This table gives calculated values of effective hole mass and minimum direct gap for 10 crystals of two elements. The calculations were done with r2SCAN in GPAW.

| crystal | structure | hole mass (mₑ) | minimum direct gap (eV) |
|---|---|---|---|
| MgS | rock salt | 0.53 | 4.64 |
| TlCl | zinc blende | 1.66 | 3.55 |
| RbH | rock salt | 0.99 | 3.32 |
| BP | wurtzite | 0.34 | 2.90 |
| Mg2Si | antifluorite | 0.26 | 2.48 |
| GaP | zinc blende | 0.22 | 2.28 |
| As3N5 | Imm2 | 1.38 | 2.08 |
| Ga3Fe | P4_2/mnm | 1.45 | 0.90 |
| Si15Ge | Amm2 | 0.21 | 0.88 |
| Ba3P4 | Fdd2 | 0.88 | 0.68 |

Of the crystals in the table, TlCl has the largest effective hole mass, at 1.66 mₑ, and Si15Ge has the smallest, at 0.21 mₑ. In this table, the minimum direct gap and the effective hole mass show no clear relation to each other.